The following table holds the band gap, ionisation energy and electron affinity of 13 sheets that contain iodine. The values come from calculations in VASP with r2SCAN+rVV10. The structures used here come from a prior relaxation with PBE+D3(BJ).

| crystal | form | band gap (eV) | ionisation energy (eV) | electron affinity (eV) |
|---|---|---|---|---|
| CrI2 | 2 layers | 0.39 | 4.8 | 4.424 |
| InAgI4 | 2 layers | 0.83 | 5.8 | 4.980 |
| SnPbI6 | 2 layers | 0.93 | 6.3 | 5.420 |
| NbIBrO | single layer | 1.15 | 5.6 | 4.490 |
| AuI | 3 layers | 1.63 | 5.1 | 3.424 |
| Sb2S2IBr | single layer | 2.08 | 5.9 | 3.794 |
| SbAsI6 | 2 layers | 2.19 | 6.2 | 3.965 |
| SbI3 | 3 layers | 2.27 | 6.2 | 3.906 |
| AgI | single layer | 2.43 | 5.9 | 3.513 |
| CdI2 | 4 layers | 2.58 | 6.6 | 3.987 |
| PbI2 | 4 layers | 2.63 | 6.4 | 3.771 |
| BiI3 | single layer | 2.89 | 6.7 | 3.844 |
| Li4I2O | 2 layers | 5.10 | 6.3 | 1.188 |

Across the table, the ionisation energy mostly increases with the band gap. The tendency does not hold for AgI compared with SnPbI6. Although the band gap of AgI is larger, at 2.43 eV against 0.93 eV, its ionisation energy of 5.9 eV is lower than the 6.3 eV of SnPbI6. Li4I2O shows the largest band gap in the table, 5.10 eV. The smallest band gap, 0.39 eV, belongs to CrI2.